Using MS1 as implemented in VASP 6.6.1, the minimum direct gap and density were calculated for 16 crystals of two elements. The results are shown below.

```json
[
  {"crystal": "La2O3 (P-3m1)", "minimum direct gap (eV)": 4.37, "density (g/cm³)": 6.588},
  {"crystal": "SnO2 (Pa-3)", "minimum direct gap (eV)": 1.38, "density (g/cm³)": 7.445},
  {"crystal": "GeO2 (Pa-3)", "minimum direct gap (eV)": 1.55, "density (g/cm³)": 6.652},
  {"crystal": "MgS (NiAs type)", "minimum direct gap (eV)": 4.65, "density (g/cm³)": 2.642},
  {"crystal": "Al2Ru (Fddd)", "minimum direct gap (eV)": 1.26, "density (g/cm³)": 6.212},
  {"crystal": "Ga2Ru (Fddd)", "minimum direct gap (eV)": 1.17, "density (g/cm³)": 9.605},
  {"crystal": "Si9Ge (I-4)", "minimum direct gap (eV)": 1.77, "density (g/cm³)": 2.644},
  {"crystal": "AlN (wurtzite)", "minimum direct gap (eV)": 4.81, "density (g/cm³)": 3.257},
  {"crystal": "MgS (wurtzite)", "minimum direct gap (eV)": 4.43, "density (g/cm³)": 2.053},
  {"crystal": "SiS2 (I-42d)", "minimum direct gap (eV)": 4.06, "density (g/cm³)": 2.218},
  {"crystal": "LiN3 (R-3m)", "minimum direct gap (eV)": 4.60, "density (g/cm³)": 1.832},
  {"crystal": "Si9C (I-4)", "minimum direct gap (eV)": 1.61, "density (g/cm³)": 2.481},
  {"crystal": "In2O3 (C2/m)", "minimum direct gap (eV)": 1.32, "density (g/cm³)": 6.857},
  {"crystal": "Si9Sn (I-4)", "minimum direct gap (eV)": 1.67, "density (g/cm³)": 2.884},
  {"crystal": "KN3 (R-3m)", "minimum direct gap (eV)": 4.83, "density (g/cm³)": 1.609},
  {"crystal": "NaN3 (R-3m)", "minimum direct gap (eV)": 4.87, "density (g/cm³)": 1.849}
]
```

If we order the crystals by minimum direct gap, the density mostly falls along the list. Check AlN and SiS2 for yourself. AlN has the larger minimum direct gap (4.81 eV, against 4.06 eV for SiS2), yet its density (3.257 g/cm³) is higher than that of SiS2 (2.218 g/cm³). A mean minimum direct gap of 4.78 eV is found for the 4 crystals that contain nitrogen, and one of 2.44 eV for the rest.